# Calculated volume per atom and density of crystals that contain titanium

We calculated the volume per atom and density of 20 crystals that contain titanium with PBEsol, using Quantum ESPRESSO, and the results are listed below. The mean atomic mass column is not computed by the method. It is fixed by the formula of each crystal.

| crystal | structure | volume per atom (Å³) | density (g/cm³) | mean atomic mass (u) |
|---|---|---|---|---|
| HfTiO4 | I4_1/a | 10.50 | 7.7 | 48 |
| Ti3SnO8 | P3m1 | 25.31 | 2.1 | 33 |
| TiTaCr2C2 | P4mm | 10.96 | 9.0 | 59 |
| Ti5Al2C3 | R-3m | 12.89 | 4.2 | 33 |
| Ti2BrNF2 | Pmmm | 14.06 | 4.5 | 38 |
| Ba4HfTi2SnO12 | I4/mmm | 13.34 | 7.1 | 57 |
| HfTi5N6 | P2/m | 9.68 | 7.2 | 42 |
| Ti8Al4CN3 | P-3m1 | 13.05 | 4.3 | 34 |
| Zr2Ti3Nb | P-6m2 | 18.46 | 6.3 | 70 |
| TiZn3 | Cu3Au type | 14.25 | 7.1 | 61 |
| ZrTiN | Pmn2_1 | 13.89 | 6.1 | 51 |
| HfTi3Si4 | Pm | 15.07 | 6.0 | 54 |
| Ti3CdC | Pm-3m | 14.72 | 6.0 | 54 |
| Ti3NbH8 | Pm-3m | 7.16 | 4.7 | 20 |
| Ti12In2SiSn | P-6m2 | 16.85 | 5.9 | 59 |
| TiTaCo3Ru3 | P4mm | 12.69 | 11.6 | 89 |
| Ti2VC3 | I4/mmm | 9.47 | 5.3 | 30 |
| HfTiTa4Nb2C8 | P-1 | 10.98 | 11.6 | 77 |
| Ti2AlAuO6 | Pmm2 | 13.56 | 5.1 | 42 |
| TiMoSi2 | P2_1/m | 14.16 | 5.9 | 50 |

Crystals with a higher density tend to have a higher mean atomic mass as well, though not in every case. Compare HfTi5N6 with Ti12In2SiSn: HfTi5N6 has a higher density (7.2 g/cm³ versus 5.9 g/cm³), and still its mean atomic mass of 42 u is lower than the 59 u of Ti12In2SiSn.

Ti12In2SiSn is less dense than HfTi5N6 even though its atoms are heavier. The reason is that they take up more room: 16.85 Å³ per atom against 9.68 Å³. The 3 crystals that contain tantalum have a mean density of 10.7 g/cm³. For the others the mean is 5.6 g/cm³.